For 13 crystals that contain gold, the formation energy, density and volume per atom were calculated with PBEsol, using VASP, and the results are collected in the following table. Calculations of this kind do not show whether all of these crystals can be made, and some of them exist only on paper.

```
crystal,structure,formation energy (eV/atom),density (g/cm³),volume per atom (Å³)
AuPd,WC type,-0.04,16.0,15.784
GaAu4Pb,R3,-0.01,15.1,19.479
InAu,Pm,-0.14,12.3,21.016
Zn2CoAu,P4/mmm,-0.10,12.1,13.268
InAu7O4,C2/m,0.00,12.0,18.009
AgAuPd2Sb2,P3m1,-0.14,11.6,18.160
Al6Au5Pd,C2/m,-0.42,10.7,16.247
AuPtGe5Sn3,P1,-0.10,9.1,20.319
Au2HgSnTe2S2,Fmm2,-0.06,7.7,27.872
AlInAu2S4,P222_1,-0.44,6.3,21.934
InAuS3,Cc,-0.27,5.8,23.196
Al3AuAs2Se2,P-4m2,-0.42,5.2,23.449
Ca3Au,Pnma,-0.47,4.2,31.527
```

As the density increases, the formation energy mostly increases too. Compare InAu with Au2HgSnTe2S2. The density is higher for InAu (12.3 g/cm³, against 7.7 g/cm³), while the formation energy of InAu is lower (-0.14 eV/atom, against -0.06 eV/atom). A further exception is found when AuPd is compared with InAu7O4: AuPd has the higher density (16.0 g/cm³ against 12.0 g/cm³), yet its formation energy is lower than that of InAu7O4 (-0.04 eV/atom against 0.00 eV/atom). The 3 crystals that contain aluminium have a mean formation energy of -0.43 eV/atom, while the others have one of -0.13 eV/atom. The formation energy ranges from -0.47 eV/atom for Ca3Au to 0.00 eV/atom for InAu7O4.